The linear thermal expansion coefficient at 300 K and elastic constant C12 of 9 crystals of the CsCl type were calculated with LDA in Quantum ESPRESSO, and the results are collected in the following table.

| crystal | linear thermal expansion at 300 K (×10⁻⁶/K) | C12 (GPa) |
|---|---|---|
| NbMo | 5.23 | 152 |
| MnSi | 10.07 | 193 |
| FeSi | 8.73 | 168 |
| AlCo | 8.70 | 154 |
| YHg | 12.53 | 72 |
| AlRh | 8.33 | 174 |
| CaTl | 18.94 | 36 |
| LaTl | 12.15 | 57 |
| YMg | 13.99 | 41 |

With 193 GPa, MnSi has the highest elastic constant C12 of all entries, whereas the elastic constant C12 of CaTl, 36 GPa, is the lowest. Elastic constant C12 and linear thermal expansion coefficient at 300 K are negatively correlated in this set: crystals whose elastic constant C12 is higher mostly have a smaller linear thermal expansion coefficient at 300 K. One exception concerns MnSi and NbMo. The elastic constant C12 is higher for MnSi (193 GPa) than for NbMo (152 GPa), whereas the linear thermal expansion coefficient at 300 K is larger for MnSi (10.07 ×10⁻⁶/K) than for NbMo (5.23 ×10⁻⁶/K).